Computed Fermi velocity, maximum atomic spin moment and mean nearest-neighbour distance for crystals of space group F-43m

Each row of the table belongs to one of 9 crystals of space group F-43m and gives Fermi velocity, maximum atomic spin moment and mean nearest-neighbour distance, calculated with PBE in GPAW 26.7.0.

| crystal | mean Fermi velocity (×10⁵ m/s) | max. spin moment of an atom (μB) | mean nearest-neighbour distance (Å) |
|---|---|---|---|
| MnGaPtRu | 2.0 | 3.358 | 2.6446 |
| MnGaPtOs | 2.4 | 3.314 | 2.6512 |
| MnAlNiSn | 3.0 | 3.245 | 2.7300 |
| MnCoNiSi | 2.9 | 3.119 | 2.4586 |
| FeCoAgPb | 3.0 | 2.868 | 2.7871 |
| FeCoCuPb | 4.4 | 2.779 | 2.6766 |
| InAgPdRe | 5.0 | 1.874 | 2.8226 |
| AlCoCuRh | 2.4 | 0.997 | 2.5417 |
| TiCoPtMo | 2.0 | 0.459 | 2.6447 |

- With 2.8226 Å, InAgPdRe has the largest mean nearest-neighbour distance in the table, while MnCoNiSi has the smallest, 2.4586 Å.
- The mean nearest-neighbour distance and the Fermi velocity tend to rise together: a crystal whose mean nearest-neighbour distance is larger usually has a higher Fermi velocity.
- TiCoPtMo runs against this: its mean nearest-neighbour distance is larger than that of MnCoNiSi (2.6447 Å against 2.4586 Å), yet its Fermi velocity, 2.0 ×10⁵ m/s, is lower than the 2.9 ×10⁵ m/s of MnCoNiSi.